We calculated the bulk modulus, mean nearest-neighbour distance and Young's modulus of 10 crystals that contain cadmium with Stillinger-Weber, using LAMMPS. The values are collected below.

```
crystal,bulk modulus (GPa),mean nearest-neighbour distance (Å),Young's modulus (GPa)
Cd3TeS2 (I-4m2),53.2,2.59,76.25
Zn3Cd3Te4SeS (Pm),56.9,2.57,65.95
Zn3CdTe2S2 (Cmm2),74.1,2.48,81.12
Zn2Cd2SeS3 (Fmm2),69.0,2.43,90.35
Cd4HgS5 (I-4m2),62.5,2.53,94.15
Zn3CdSe2S2 (Fmm2),76.9,2.41,93.11
Cd2Hg2Te3Se (Pm),44.6,2.72,48.00
ZnCd2HgSe4 (Pm),56.6,2.54,71.07
Zn3Cd2Se4S (R3m),64.1,2.46,83.31
Zn6Cd6TeSe2S9 (P31m),73.2,2.41,95.73
```

Crystals with a higher Young's modulus mostly have a smaller mean nearest-neighbour distance. The tendency does not hold for Cd4HgS5 and Zn2Cd2SeS3. With a Young's modulus of 94.15 GPa against 90.35 GPa, Cd4HgS5 still has a mean nearest-neighbour distance of 2.53 Å, which is larger than the 2.43 Å of Zn2Cd2SeS3.

A calculated structure is not proof that a crystal can be made. Several of the crystals here are known only from calculations.